Table of ionisation energy, minimum direct gap and electron affinity for films with (001) faces

Listed below are 12 films with (001) faces together with their ionisation energy, minimum direct gap and electron affinity. All values were calculated with HSE06@PBE using GPAW 26.7.0. The crystal structures had been relaxed with PBEsol before these calculations.

| crystal | crystal structure | film | ionisation energy (eV) | minimum direct gap (eV) | electron affinity (eV) |
|---|---|---|---|---|---|
| PbTe(001) | rock salt | 16.1 Å | 4.7 | 1.1 | 3.58 |
| Ba2ZrO4(001) | I4/mmm | 6.7 Å | 4.9 | 4.1 | 0.95 |
| Ga2AsP(001) | C2/m | 6.7 Å | 5.3 | 1.2 | 4.18 |
| BaSeS3(001) | P2_1/m | 13.6 Å | 5.5 | 2.0 | 3.53 |
| ZrHfO4(001) | P2_1 | 5.2 Å | 5.8 | 4.6 | 1.39 |
| Zr3Sn2O10(001) | – | 8 Å, Sn at the surface | 7.4 | 3.3 | 4.14 |
| GaCl2(001) | Pnna | 9.5 Å | 7.6 | 4.9 | 2.76 |
| RbLiF2(001) | C2/c | 7.7 Å | 7.8 | 7.1 | 0.76 |
| Ga2O3(001) | C2/m | 11.3 Å | 8.2 | 2.9 | 5.32 |
| YNbO4(001) | P2/c | 5.3 Å | 8.5 | 6.1 | 2.38 |
| Zn3Cd2F10(001) | – | 8 Å, Cd at the surface | 8.6 | 5.4 | 3.28 |
| NaF(001) | rock salt | 13.9 Å | 8.6 | 7.8 | 0.87 |

Crystals with a larger minimum direct gap tend to have a smaller electron affinity. This does not hold for every pair. Ga2O3(001) has a larger minimum direct gap than PbTe(001) (2.9 eV against 1.1 eV), but a larger electron affinity (5.32 eV against 3.58 eV). Among the listed crystals, 3 contain fluorine. Their mean minimum direct gap is 6.8 eV, against 3.4 eV for the others.